**Calculated values of density and mean nearest-neighbour distance for crystals of space group Pmmm that contain boron**

Calculations with PBEsol, performed in VASP 6.6.1, yield the density and mean nearest-neighbour distance of the 13 crystals of space group Pmmm that contain boron listed below.

```
crystal     density (g/cm³)  mean nearest-neighbour distance (Å)
HfTaB4               11.914                               2.0086
HfMoB4                9.601                               1.9800
HfNbB4                9.270                               2.0125
TaMnB4                9.233                               1.9217
HfTiTaNbB8            8.945                               1.9855
Zr2TaMoB8             8.022                               2.0162
Zr2NbMoB8             6.719                               2.0169
ZrNbB4                6.581                               2.0169
NbMnB4                6.319                               1.9218
YZrB4                 5.670                               2.0803
VMnB4                 5.482                               1.8906
ZnGeB4                5.288                               1.9961
CdSiB4                5.090                               2.0154
```

The largest mean nearest-neighbour distance in the table belongs to YZrB4, with 2.0803 Å, and the smallest to VMnB4, with 1.8906 Å. A relation between the mean nearest-neighbour distance and the density is not apparent from these data. A similar mean nearest-neighbour distance does not imply a similar density. For HfTaB4 and CdSiB4 the mean nearest-neighbour distance is 2.0086 Å and 2.0154 Å, while the density is 11.914 g/cm³ and 5.090 g/cm³. Along VMnB4 1.8906 Å, NbMnB4 1.9218 Å, TaMnB4 1.9217 Å, where only one element changes by descending one group of the periodic table, the mean nearest-neighbour distance neither rises nor falls consistently.